**Table of mean nearest-neighbour distance and net spin moment per atom for sheets that contain iron**

For 15 sheets that contain iron, the mean nearest-neighbour distance and net spin moment per atom were calculated with rev-vdW-DF2, using VASP 6.6.1, and are collected in the following table.

```json
[
  {"crystal": "FeBi2Se4", "form": "2 layers", "mean nearest-neighbour distance (Å)": 2.77, "net moment per atom (μB)": 0.571},
  {"crystal": "FeCoP2S6", "form": "2 layers", "mean nearest-neighbour distance (Å)": 2.11, "net moment per atom (μB)": 0.500},
  {"crystal": "Ga2FeS4", "form": "2 layers", "mean nearest-neighbour distance (Å)": 2.29, "net moment per atom (μB)": 0.540},
  {"crystal": "Fe2TeSe", "form": "4 layers", "mean nearest-neighbour distance (Å)": 2.43, "net moment per atom (μB)": 0.880},
  {"crystal": "FePS3", "form": "2 layers", "mean nearest-neighbour distance (Å)": 2.13, "net moment per atom (μB)": 0.723},
  {"crystal": "FeI2", "form": "2 layers", "mean nearest-neighbour distance (Å)": 2.80, "net moment per atom (μB)": 1.333},
  {"crystal": "MnFeCl4", "form": "2 layers", "mean nearest-neighbour distance (Å)": 2.48, "net moment per atom (μB)": 1.500},
  {"crystal": "Fe2AsI", "form": "3 layers", "mean nearest-neighbour distance (Å)": 2.48, "net moment per atom (μB)": 1.158},
  {"crystal": "FeC2S2N2", "form": "2 layers", "mean nearest-neighbour distance (Å)": 1.42, "net moment per atom (μB)": 0.571},
  {"crystal": "FeTe", "form": "2 layers", "mean nearest-neighbour distance (Å)": 2.56, "net moment per atom (μB)": 1.000},
  {"crystal": "MnFeSe2", "form": "4 layers", "mean nearest-neighbour distance (Å)": 2.36, "net moment per atom (μB)": 0.663},
  {"crystal": "Fe2AsCl", "form": "2 layers", "mean nearest-neighbour distance (Å)": 2.43, "net moment per atom (μB)": 1.159},
  {"crystal": "FeCuCl4", "form": "single layer", "mean nearest-neighbour distance (Å)": 2.39, "net moment per atom (μB)": 0.833},
  {"crystal": "MnFeP2S6", "form": "single layer", "mean nearest-neighbour distance (Å)": 2.14, "net moment per atom (μB)": 0.812},
  {"crystal": "FeBr2", "form": "5 layers", "mean nearest-neighbour distance (Å)": 2.60, "net moment per atom (μB)": 1.333}
]
```

Where the net spin moment per atom is larger, the mean nearest-neighbour distance is mostly larger too. An exception is seen with Fe2TeSe and FeBi2Se4: Fe2TeSe has the larger net spin moment per atom (0.880 μB against 0.571 μB), yet its mean nearest-neighbour distance (2.43 Å) is smaller than that of FeBi2Se4 (2.77 Å). The mean nearest-neighbour distance ranges from 1.42 Å for FeC2S2N2 to 2.80 Å for FeI2.